For this entry we calculated the elastic constant C44 and maximum zone-centre phonon frequency without LO shift of 15 crystals of three elements, using rVV10 as implemented in VASP 6.6.1.

| crystal | C44 (GPa) | max. phonon at Γ, no LO shift (cm⁻¹) |
|---|---|---|
| MgSc2Se4 (R-3m) | 5.7 | 341.8 |
| NbWS4 (P-6m2) | 9.2 | 398.0 |
| WMo3S8 (P-6m2) | 14.4 | 446.3 |
| GePbC2 (P-6m2) | 9.0 | 725.8 |
| NbWTe4 (P-6m2) | 14.4 | 242.2 |
| Ga4TeSe3 (P3m1) | 7.9 | 281.1 |
| GeSnO2 (P4/nmm) | 22.1 | 507.2 |
| ScSiSe3 (P-31m) | 8.4 | 542.1 |
| WMoTe4 (P-6m2) | 16.0 | 272.6 |
| Hf3Te5Se (R3) | 12.3 | 180.4 |
| ScSiTe3 (P-31m) | 10.2 | 483.9 |
| CdCoSe2 (P-4m2) | 8.1 | 191.4 |
| MoTeSe (P6_3mc) | 15.4 | 301.1 |
| BaSnO2 (P4mm) | 28.5 | 308.1 |
| TaSbS4 (P-6m2) | 4.3 | 371.2 |

We see no clear connection between the elastic constant C44 and the maximum zone-centre phonon frequency without LO shift in these crystals.